We calculate the densities of states near the Fermi level of 15 crystals that contain sulfur with optB86b-vdW, using VASP 6.6.1, and collect the values in the table below. For the structures, we rely on a prior relaxation with rVV10. Unlike the other values, the mean atomic mass follows from the formula and requires no calculation.

<table>
<tr><th>crystal</th><th>structure</th><th>DOS within 0.2 eV of the Fermi level (states/eV per atom)</th><th>mean atomic mass (u)</th></tr>
<tr><td>VCrS4</td><td>P-6m2</td><td>0.32</td><td>38.5</td></tr>
<tr><td>NbVS4</td><td>P-6m2</td><td>0.66</td><td>45.3</td></tr>
<tr><td>MgSnS2</td><td>P4/mmm</td><td>0.05</td><td>51.8</td></tr>
<tr><td>MoS2</td><td>P6_3mc</td><td>0.43</td><td>53.4</td></tr>
<tr><td>NiSbS3</td><td>C2/m</td><td>0.50</td><td>55.3</td></tr>
<tr><td>WMoS6</td><td>Amm2</td><td>0.34</td><td>59.0</td></tr>
<tr><td>CrReS4</td><td>P-6m2</td><td>0.66</td><td>61.1</td></tr>
<tr><td>GeSb2S4</td><td>R-3m</td><td>0.43</td><td>63.5</td></tr>
<tr><td>NbSnSe2S2</td><td>P-3m1</td><td>0.41</td><td>72.3</td></tr>
<tr><td>CdSnS2</td><td>P4/mmm</td><td>0.18</td><td>73.8</td></tr>
<tr><td>SiSI2</td><td>C2/m</td><td>0.44</td><td>78.5</td></tr>
<tr><td>WS2</td><td>P6_3mc</td><td>0.40</td><td>82.7</td></tr>
<tr><td>TaSnSe2S2</td><td>P-3m1</td><td>0.40</td><td>87.0</td></tr>
<tr><td>WSnSe2S2</td><td>P-3m1</td><td>0.30</td><td>87.4</td></tr>
<tr><td>ReSnSe2S2</td><td>P-3m1</td><td>0.55</td><td>87.8</td></tr>
</table>

Across the table, the mean atomic mass gives no clear indication of the density of states near the Fermi level. Averaged over the 6 crystals that contain tin, the density of states near the Fermi level is 0.32 states/eV per atom, compared with 0.46 states/eV per atom for the rest.